For 11 crystals that contain ruthenium, the Fermi velocity and density of states near the Fermi level were computed with r2SCAN+rVV10. The program used was VASP 6.6.1. The table summarises the results. Before these calculations were made, the structures were relaxed with r2SCAN. We should point out that the mean atomic mass is simply obtained from the formula and was not calculated.

| crystal | mean Fermi velocity (×10⁵ m/s) | mean atomic mass (u) | DOS within 0.2 eV of the Fermi level (states/eV per atom) |
|---|---|---|---|
| RhRu (C2/m) | 4.28 | 102.0 | 1.1 |
| Ru3W (R-3m) | 3.29 | 121.8 | 1.4 |
| AlRhRuMo (P4mm) | 5.01 | 81.7 | 0.6 |
| GaRu3 (I4/mmm) | 3.69 | 93.2 | 1.1 |
| RuMoSi (half-Heusler) | 3.39 | 75.0 | 0.2 |
| Nb2AgRu (P4/mmm) | 3.96 | 98.7 | 0.9 |
| AlCu2Ru (Heusler) | 3.75 | 63.8 | 0.6 |
| Ru2P (antifluorite) | 4.95 | 77.7 | 1.2 |
| RuMoN2 (R-3m) | 4.44 | 56.3 | 0.7 |
| AlRu (CsCl type) | 5.83 | 64.0 | 0.8 |
| TaRuCN (P4/mmm) | 3.89 | 77.0 | 0.7 |

Of the crystals in the table, Ru3W has the highest density of states near the Fermi level, 1.4 states/eV per atom, and RuMoSi has the lowest, 0.2 states/eV per atom. There is a general tendency for the density of states near the Fermi level to be higher where the mean atomic mass is higher. The tendency does not hold for every pair. Compare AlRhRuMo and AlRu: AlRhRuMo has the higher mean atomic mass (81.7 u against 64.0 u), while its density of states near the Fermi level is lower (0.6 states/eV per atom against 0.8 states/eV per atom). The crystals Ru2P and TaRuCN agree closely in mean atomic mass (77.7 u against 77.0 u) but differ markedly in density of states near the Fermi level (1.2 states/eV per atom against 0.7 states/eV per atom).